# Sheets that contain sulfur: maximum atomic spin moment and density of states near the Fermi level

The table lists the maximum atomic spin moment and density of states near the Fermi level of 18 sheets that contain sulfur, all calculated with PBEsol in VASP 6.6.1.

```
crystal     max. spin moment of an atom (μB)  DOS within 0.2 eV of the Fermi level (states/eV per atom)
VW2Se3S3                                 0.4                                                       0.40
YVS6                                     0.7                                                       0.38
Hf2VSnS8                                 1.0                                                       0.33
TaCrS4                                   2.4                                                       0.51
Cr3S4                                    3.1                                                       0.58
Hf3VS8                                   1.0                                                       0.34
HfTiMoS6                                 0.6                                                       0.58
VPtSe2S2                                 1.2                                                       0.38
V3Se4S2                                  0.6                                                       0.55
IrMoS4                                   0.7                                                       0.37
HfTiVS6                                  0.7                                                       0.48
Mn2P2Te3S3                               3.9                                                       0.37
Hf3VSe7S                                 1.1                                                       0.43
VFeTe2S2                                 0.4                                                       0.45
CrS2                                     2.2                                                       0.93
FeRuCS                                   0.6                                                       0.91
ZrTiVS6                                  0.6                                                       0.50
Zr3VS8                                   0.9                                                       0.36
```

The density of states near the Fermi level does not follow the maximum atomic spin moment in any clear way across these crystals. Splitting the table, we find a mean maximum atomic spin moment of 2.6 μB among the 3 crystals that contain chromium and 1.0 μB among the remaining ones.